In the table, calculated values of the effective hole mass, minimum direct gap and volume per atom are given for 12 crystals of space group Amm2. The calculations were performed with SIESTA at the WC level.

| crystal | hole mass (mₑ) | minimum direct gap (eV) | volume per atom (Å³) |
|---|---|---|---|
| MgCd3Te4 | 0.20 | 1.047 | 34.3 |
| MgCd3Se4 | 0.27 | 0.977 | 28.0 |
| MgCd3S4 | 0.43 | 1.550 | 24.5 |
| BaTi2PbO6 | 0.62 | 1.740 | 12.6 |
| KYHf2S6 | 0.79 | 1.217 | 24.1 |
| Na5LiS6 | 0.94 | 1.527 | 21.5 |
| KLaTi2O6 | 1.36 | 2.042 | 11.8 |
| KLaZr2O6 | 1.37 | 3.266 | 14.0 |
| NaLuTi2O6 | 1.44 | 2.794 | 11.4 |
| BaZr2PbO6 | 1.57 | 3.671 | 14.6 |
| BaZr2SnO6 | 2.86 | 3.362 | 14.6 |
| TaTlF8 | 3.46 | 1.672 | 14.1 |

A larger effective hole mass is, in most cases, accompanied by a larger minimum direct gap. TaTlF8 goes against this: its effective hole mass is larger than that of KLaZr2O6 (3.46 mₑ against 1.37 mₑ), yet its minimum direct gap is smaller (1.672 eV against 3.266 eV). A continuous decrease of the effective hole mass is found in the series MgCd3S4 0.43 mₑ, MgCd3Se4 0.27 mₑ, MgCd3Te4 0.20 mₑ, where one element is successively replaced by the one below it in the same group.